### Calculated minimum direct gaps of crystals that contain arsenic

For this part of the work we calculated the minimum direct gaps of 11 crystals that contain arsenic, using LDA as implemented in FLEUR MaX-R8.1, and the results are collected in the table below. The geometries entering these calculations come from an earlier relaxation with PBEsol. Unlike the other columns, the mean atomic mass was not calculated but taken from the formula of each crystal. Calculations of this kind do not show whether all of these crystals can actually be made, and some of them exist only on paper.

```
crystal     structure  mean atomic mass (u)  minimum direct gap (eV)
NaLi5As2         P3m1                  25.9                      1.2
Li4AsH         I4_1/a                  17.3                      1.4
Al2SbAs           R3m                  62.7                      0.3
NaMgAs         P4/nmm                  40.7                      0.9
KNaMg2As2        P4mm                  43.4                      0.9
Na2MgZnAs2      P-4m2                  47.6                      0.4
AlIn2AsP2        P3m1                  65.6                      0.5
Ga4As3P         P-43m                  66.8                      0.6
Ga2AsP          P-4m2                  61.3                      0.9
AlInAsP          P3m1                  61.9                      0.7
Al2SbAs        Pmn2_1                  62.7                      0.8
```

The table suggests that a larger minimum direct gap goes, more often than not, with a lower mean atomic mass. The comparison between Al2SbAs (Pmn2_1) and Na2MgZnAs2 runs the other way. Although the minimum direct gap of Al2SbAs (Pmn2_1) is larger, at 0.8 eV against 0.4 eV, its mean atomic mass is higher, at 62.7 u against 47.6 u. Ga4As3P and Al2SbAs (R3m) form a further exception: Ga4As3P has the larger minimum direct gap of the two (0.6 eV against 0.3 eV), yet its mean atomic mass of 66.8 u is higher than the 62.7 u of Al2SbAs (R3m).